Computed values for films that contain magnesium: ionisation energy, electron affinity and band gap

This table lists the ionisation energy, electron affinity and band gap of 10 films that contain magnesium. All values were calculated with PBEsol in Quantum ESPRESSO.

\begin{tabular}{lrrrrr}
\hline
crystal & crystal structure & film & ionisation energy (eV) & electron affinity (eV) & band gap (eV) \\
\hline
Mg2ZnHgSe4(010) & Cm & 6.3 Å & 5.88 & 3.91 & 2.0 \\
MgSe(110) & zinc blende & 6.3 Å & 5.96 & 3.36 & 2.6 \\
MgO2(11-20) & R-3m & 7.9 Å & 4.51 & 2.27 & 2.2 \\
LiMgN(101) & P4\_2/mmc & 11.5 Å & 3.26 & 2.00 & 1.3 \\
MgZn3O4(11-20) & R3m & 8.1 Å & 5.77 & 4.19 & 1.6 \\
MgGeO3(001) & Pnma & 7.4 Å & 6.73 & 4.85 & 1.9 \\
MgZn2O3(010) & Imm2 & 9.7 Å & 6.21 & 4.44 & 1.8 \\
MgCd2S3(11-20) & P3m1 & 4.1 Å & 6.22 & 3.72 & 2.5 \\
MgGeN2(100) & Pna2\_1 & 11.0 Å & 4.89 & 3.50 & 1.4 \\
KMgBi(100) & – & 7 Å, K at the surface & 3.64 & 3.26 & 0.4 \\
\hline
\end{tabular}

Start with the extremes. MgGeO3(001) has the highest ionisation energy in the table, at 6.73 eV. LiMgN(101) has the lowest, at 3.26 eV. A rough rule holds in this set. A higher ionisation energy tends to come with a larger electron affinity. Treat it as a tendency only. Here is a case that breaks the rule. MgSe(110) has an ionisation energy of 5.96 eV, MgZn3O4(11-20) one of 5.77 eV. So the ionisation energy is higher for MgSe(110). Its electron affinity is 3.36 eV, though, and that is smaller than 4.19 eV for MgZn3O4(11-20).